### Computed shear modulus and Debye temperature for elemental crystals

The table lists shear modulus and Debye temperature for 9 elemental crystals. We compute all values with RPBE in GPAW 26.7.0.

```
crystal   shear modulus (GPa)  elastic Debye temperature (K)
Ru (fcc)                  182                          533.2
V (bcc)                    39                          355.4
Ti (fcc)                   37                          369.5
Pt (fcc)                   51                          211.3
Ni (fcc)                   90                          477.4
Cu (fcc)                   45                          333.3
W (bcc)                   146                          365.6
Ir (fcc)                  215                          423.4
Ag (fcc)                   23                          197.3
```

For the Debye temperature, Ru leads the table with 533.2 K, and Ag comes last with 197.3 K. The table shows the Debye temperature mostly following the shear modulus: higher shear modulus, higher Debye temperature. Not every pair follows the pattern. For Pt and Ti, the shear moduli are 51 GPa and 37 GPa, so Pt has the higher shear modulus, yet the Debye temperatures are 211.3 K and 369.5 K, and the Debye temperature of Pt is the lower one.